Calculated mean nearest-neighbour distance and density of states near the Fermi level of films that contain lead

In this exercise we work with 13 films that contain lead, whose mean nearest-neighbour distance and density of states near the Fermi level were computed at the PBEsol level in Quantum ESPRESSO.

| crystal | crystal structure | film | mean nearest-neighbour distance (Å) | DOS within 0.2 eV of the Fermi level (states/eV per atom) |
|---|---|---|---|---|
| GeSn2Pb3(010) | Imm2 | 7.0 Å | 2.851 | 0.63 |
| BaPb3(0001) | R-3m | 22.9 Å | 3.357 | 0.51 |
| NaLi4Ag2Pb(110) | – | 9 Å, Na at the surface | 2.742 | 0.38 |
| Pt2Ge3Pb(010) | – | 12 Å, Pb at the surface | 2.525 | 0.50 |
| CrPbO4(010) | Cmmm | 13.4 Å | 1.948 | 0.42 |
| BaHgPb(001) | C2/m | 6.1 Å | 3.191 | 0.64 |
| RhPbBi(010) | Ima2 | 10.1 Å | 2.746 | 0.67 |
| CdPb(0001) | – | 12 Å, Cd at the surface | 3.342 | 0.44 |
| RhPb2(101) | I4/mcm | 11.0 Å | 2.776 | 0.64 |
| GePb(0001) | – | 12 Å, Ge at the surface | 3.047 | 0.47 |
| Ir3Ge2Pb(001) | – | 9 Å, Pb at the surface | 2.491 | 0.59 |
| La2HgSi2Pb(010) | Imm2 | 6.8 Å | 2.773 | 0.66 |
| PbBi(001) | rock salt | 16.0 Å | 3.140 | 0.74 |

Reading down the column, PbBi(001) has the highest density of states near the Fermi level, 0.74 states/eV per atom, and NaLi4Ag2Pb(110) the lowest, 0.38 states/eV per atom. Within this table, density of states near the Fermi level and mean nearest-neighbour distance show no clear relation.